### Calculated Debye temperature, Young's modulus and elastic constant C12 of crystals that contain zinc

For 20 crystals that contain zinc, the Debye temperature, Young's modulus and elastic constant C12 were computed with PET-OMAD-S. The program used was UPET. The table summarises the results.

```json
[
  {"crystal": "ZnHg5Te6", "structure": "P31m", "elastic Debye temperature (K)": 139, "Young's modulus (GPa)": 36.6, "C12 (GPa)": 38},
  {"crystal": "ZnAu3", "structure": "Cu3Au type", "elastic Debye temperature (K)": 158, "Young's modulus (GPa)": 66.9, "C12 (GPa)": 139},
  {"crystal": "MgZnHgTe3", "structure": "P3m1", "elastic Debye temperature (K)": 159, "Young's modulus (GPa)": 35.7, "C12 (GPa)": 30},
  {"crystal": "BaZn", "structure": "CsCl type", "elastic Debye temperature (K)": 178, "Young's modulus (GPa)": 37.9, "C12 (GPa)": 15},
  {"crystal": "TiZnCdSe4", "structure": "I-4", "elastic Debye temperature (K)": 180, "Young's modulus (GPa)": 33.5, "C12 (GPa)": 30},
  {"crystal": "Zn3GaN", "structure": "Pm-3m", "elastic Debye temperature (K)": 185, "Young's modulus (GPa)": 33.2, "C12 (GPa)": 92},
  {"crystal": "HfZnCu2S4", "structure": "I-4", "elastic Debye temperature (K)": 239, "Young's modulus (GPa)": 54.4, "C12 (GPa)": 73},
  {"crystal": "Zn2CdHgS4", "structure": "P3m1", "elastic Debye temperature (K)": 245, "Young's modulus (GPa)": 60.2, "C12 (GPa)": 50},
  {"crystal": "Zn4Te2SeS", "structure": "P3m1", "elastic Debye temperature (K)": 250, "Young's modulus (GPa)": 66.0, "C12 (GPa)": 41},
  {"crystal": "YZn", "structure": "CsCl type", "elastic Debye temperature (K)": 270, "Young's modulus (GPa)": 77.7, "C12 (GPa)": 47},
  {"crystal": "MgZnSeS", "structure": "P3m1", "elastic Debye temperature (K)": 285, "Young's modulus (GPa)": 56.8, "C12 (GPa)": 44},
  {"crystal": "ZnPt", "structure": "P4/mmm", "elastic Debye temperature (K)": 289, "Young's modulus (GPa)": 179.9, "C12 (GPa)": 114},
  {"crystal": "Zn2CdS3", "structure": "P3m1", "elastic Debye temperature (K)": 295, "Young's modulus (GPa)": 70.8, "C12 (GPa)": 48},
  {"crystal": "Zn2SeS", "structure": "P-4m2", "elastic Debye temperature (K)": 305, "Young's modulus (GPa)": 80.2, "C12 (GPa)": 32},
  {"crystal": "ZnGa4As4S", "structure": "R3m", "elastic Debye temperature (K)": 316, "Young's modulus (GPa)": 92.3, "C12 (GPa)": 41},
  {"crystal": "ZnPd", "structure": "P4/mmm", "elastic Debye temperature (K)": 331, "Young's modulus (GPa)": 155.7, "C12 (GPa)": 97},
  {"crystal": "TiZn3", "structure": "Cu3Au type", "elastic Debye temperature (K)": 359, "Young's modulus (GPa)": 125.0, "C12 (GPa)": 76},
  {"crystal": "ZnGeO3", "structure": "R-3", "elastic Debye temperature (K)": 457, "Young's modulus (GPa)": 145.8, "C12 (GPa)": 155},
  {"crystal": "ZnSiP2", "structure": "I-42d", "elastic Debye temperature (K)": 488, "Young's modulus (GPa)": 132.5, "C12 (GPa)": 65},
  {"crystal": "Zn4Si3GeN8", "structure": "P-4", "elastic Debye temperature (K)": 688, "Young's modulus (GPa)": 274.9, "C12 (GPa)": 145}
]
```

The Young's modulus ranges from 33.2 GPa for Zn3GaN to 274.9 GPa for Zn4Si3GeN8. The table suggests a connection between Young's modulus and Debye temperature. Crystals with a higher Young's modulus usually show a higher Debye temperature as well.

Not every crystal fits this picture. For ZnAu3 the Young's modulus is 66.9 GPa, which is higher than the 33.2 GPa of Zn3GaN, but for Zn3GaN the Debye temperature is 185 K, and that of ZnAu3, 158 K, is lower. Of the crystals in the table, 3 contain mercury. Their mean Young's modulus is 44.2 GPa, whereas the remaining crystals have a mean of 99.0 GPa.